## Computed mean nearest-neighbour distance, density and formation energy for crystals of space group Pm-3n

The table lists mean nearest-neighbour distance, density and formation energy for 6 crystals of space group Pm-3n. We compute all values with PBEsol in GPAW.

| crystal | mean nearest-neighbour distance (Å) | density (g/cm³) | formation energy (eV/atom) |
|---|---|---|---|
| Nb3Si | 2.603 | 7.9 | -0.4272 |
| Nb3Ge | 2.625 | 8.8 | -0.3455 |
| Nb3Sn | 2.703 | 9.1 | -0.2272 |
| V3Co | 2.369 | 7.2 | -0.2226 |
| Nb3Al | 2.645 | 7.5 | -0.1872 |
| Nb3Pb | 2.728 | 10.8 | 0.0428 |

The table shows the density mostly following the mean nearest-neighbour distance: larger mean nearest-neighbour distance, higher density. Not every pair follows the pattern. For Nb3Al and Nb3Si, the mean nearest-neighbour distances are 2.645 Å and 2.603 Å, so Nb3Al has the larger mean nearest-neighbour distance, yet the densities are 7.5 g/cm³ and 7.9 g/cm³, and the density of Nb3Al is the lower one. For the mean nearest-neighbour distance, Nb3Pb leads the table with 2.728 Å, and V3Co comes last with 2.369 Å.